**Formation energy and mean nearest-neighbour distance in crystals that contain silver**

This table covers 12 crystals that contain silver. It shows formation energy and mean nearest-neighbour distance. Each value is a PBE+D3(BJ) result from VASP 6.6.1.

```
crystal              formation energy (eV/atom)  mean nearest-neighbour distance (Å)
InAgSn (I4mm)                             0.009                               3.0194
CdAg2Pb (F-43m)                           0.132                               3.0189
AgSn (R-3m)                               0.009                               2.9407
AgAuI2 (P3m1)                            -0.229                               2.8606
CsRbInAgCl6 (F-43m)                      -1.497                               2.7872
GaAgTeSe (P-6m2)                         -0.037                               2.6111
Li2Ag4S3 (P-3m1)                         -0.328                               2.5364
InAgCl4 (R-3m)                           -0.791                               2.4717
AlGa3Ag4Se4O4 (R3m)                      -0.625                               2.3623
Al3GaAg4Se4O4 (R3m)                      -0.910                               2.3234
InAgO2 (P4mm)                            -0.564                               2.2021
MnAg2SiO4 (P-3m1)                        -1.425                               2.0493
```

As a rule, a larger mean nearest-neighbour distance goes with a higher formation energy. Some crystals may not follow it. Not every crystal fits. CsRbInAgCl6 has a larger mean nearest-neighbour distance than InAgO2 (2.7872 Å against 2.2021 Å), but a lower formation energy (-1.497 eV/atom against -0.564 eV/atom). The largest mean nearest-neighbour distance belongs to InAgSn (3.0194 Å). The smallest mean nearest-neighbour distance belongs to MnAg2SiO4 (2.0493 Å). Calculations of this kind do not show whether all of these crystals can be made. Some exist only on paper.